## Computed density and mean nearest-neighbour distance of selected crystals that contain oxygen

Listed here are 11 crystals that contain oxygen with their density and mean nearest-neighbour distance. The values were calculated with PBEsol, using VASP 6.6.1. The column of mean atomic mass is fixed by the formula of each crystal and is not a computed result.

\begin{tabular}{lrrrr}
\hline
crystal & structure & mean atomic mass (u) & density (g/cm³) & mean nearest-neighbour distance (Å) \\
\hline
Ag2PdPbO4 & I-4m2 & 74.2 & 9.18 & 2.1764 \\
CrBiO3 & P4mm & 61.8 & 8.70 & 2.0092 \\
MgTiBi2O6 & R-3 & 58.6 & 7.97 & 2.0574 \\
Sr4Hf3NbO12 & P-1 & 58.5 & 7.31 & 2.1416 \\
GeSnO4 & P2/c & 42.6 & 6.70 & 1.9116 \\
Sr2NiTeO6 & I4/m & 45.8 & 6.19 & 2.0765 \\
Ti3SnO4 & Imm2 & 40.8 & 5.98 & 2.1009 \\
AlInCu2O4 & P-3m1 & 41.6 & 5.87 & 1.8934 \\
MgZnCd2O4 & Cm & 47.3 & 5.62 & 2.0213 \\
MgGeO3 & Cm & 29.0 & 4.45 & 1.8315 \\
SO3 & Pnma & 20.0 & 3.20 & 1.5458 \\
\hline
\end{tabular}

A higher density generally goes with a larger mean nearest-neighbour distance in this table, with some exceptions. One exception is CrBiO3: its density of 8.70 g/cm³ is higher than the 5.98 g/cm³ of Ti3SnO4, but its mean nearest-neighbour distance, 2.0092 Å, is smaller than that of Ti3SnO4, 2.1009 Å. The mean nearest-neighbour distance is largest for Ag2PdPbO4 and smallest for SO3, the two values being 2.1764 Å and 1.5458 Å.